# Results for crystals that contain tin: effective electron mass and minimum direct gap

For this table we calculated the effective electron mass and minimum direct gap of 13 crystals that contain tin, using r2SCAN+D3(BJ) as implemented in VASP. We started from structures that had been relaxed with PBE+D3(BJ). The calculations do not tell us which of these crystals can be made, and a few of them have only been studied on paper.

| crystal | electron mass (mₑ) | minimum direct gap (eV) |
|---|---|---|
| SnPb3I8 (P2/m) | 0.360 | 2.33 |
| SnS2 (CdI2 type) | 0.395 | 2.17 |
| MgSn3O4 (P4mm) | 0.430 | 2.12 |
| ZnSnO2 (P4mm) | 0.531 | 2.05 |
| ZnSn3O4 (Pmm2) | 0.467 | 1.93 |
| ZnSnO2 (P4/nmm) | 0.379 | 1.64 |
| GeSnS4 (P2/m) | 0.504 | 1.31 |
| Sn4Se5S3 (Pm) | 0.306 | 1.08 |
| Sn3Se5S (R3) | 0.290 | 1.07 |
| Sn5Se7S3 (Cm) | 0.316 | 1.07 |
| SiSnSe2S2 (Pm) | 0.263 | 1.04 |
| GeSn2Se4S2 (Cm) | 0.302 | 0.71 |
| GeSnSe3S (Cm) | 0.318 | 0.67 |

There is a general trend in the table for the effective electron mass to be larger where the minimum direct gap is larger. One exception is SnPb3I8. Its minimum direct gap is larger than that of GeSnS4 (2.33 eV against 1.31 eV), yet its effective electron mass is smaller (0.360 mₑ against 0.504 mₑ).

Grouping the rows helps here: the crystals that contain selenium, 6 in all, have a mean minimum direct gap of 0.94 eV, and the others have a mean of 1.94 eV. Of all entries, GeSnSe3S has the smallest minimum direct gap and SnPb3I8 the largest, at 0.67 eV and 2.33 eV respectively.